## Calculated c-axis Drude plasma energy, mean nearest-neighbour distance and basal-plane product of resistivity and mean free path of crystals of space group I4/mmm

We report here the c-axis Drude plasma energy, mean nearest-neighbour distance and basal-plane product of resistivity and mean free path of 7 crystals of space group I4/mmm, as calculated at the PBE level in VASP.

```
crystal  c-axis Drude plasma energy (eV)  mean nearest-neighbour distance (Å)  basal-plane product of resistivity and mean free path (×10⁻¹⁶ Ω m²)
YOs2Si2                             5.42                                2.560                                                                14.02
InSn3                               9.68                                3.351                                                                 8.10
Zr2VN3                              3.38                                2.176                                                                 8.05
Ti2Zn                               3.78                                2.774                                                                 9.73
CaRh2P2                             3.61                                2.479                                                                33.64
RhRu4                               7.20                                2.662                                                                 4.20
TiW2                                4.41                                2.727                                                                 5.61
```

Crystals with a larger mean nearest-neighbour distance generally have a higher c-axis Drude plasma energy as well. This tendency is not without exceptions. Ti2Zn has a larger mean nearest-neighbour distance than YOs2Si2 (2.774 Å against 2.560 Å), yet its c-axis Drude plasma energy is lower (3.78 eV against 5.42 eV). InSn3 shows the largest mean nearest-neighbour distance (3.351 Å) and Zr2VN3 the smallest (2.176 Å).